Crystals that contain gallium, calculated Fermi velocity and density

The table lists Fermi velocity and density for 11 crystals that contain gallium, calculated with LAK in VASP.

```
crystal,mean Fermi velocity (×10⁵ m/s),density (g/cm³)
Ga2PN (P4/mmm),5.005,5.61
Li2GaPt (F-43m),9.132,8.24
GaNi3 (Cu3Au type),3.192,8.74
HfGa (WC type),4.143,10.24
Li2GaIr (F-43m),8.744,8.51
TiGaNi2 (Heusler),2.956,7.52
SrGa2 (P6/mmm),5.749,4.73
Ca2GaSb (Amm2),3.610,3.93
GaSi (I-4m2),11.686,4.77
Li2GaAu (F-43m),10.800,7.61
Cr2Ga (I4/mmm),3.191,7.55
```

Sorting by Fermi velocity gives no clear trend in density. Density is highest for HfGa (10.24 g/cm³) and lowest for Ca2GaSb (3.93 g/cm³).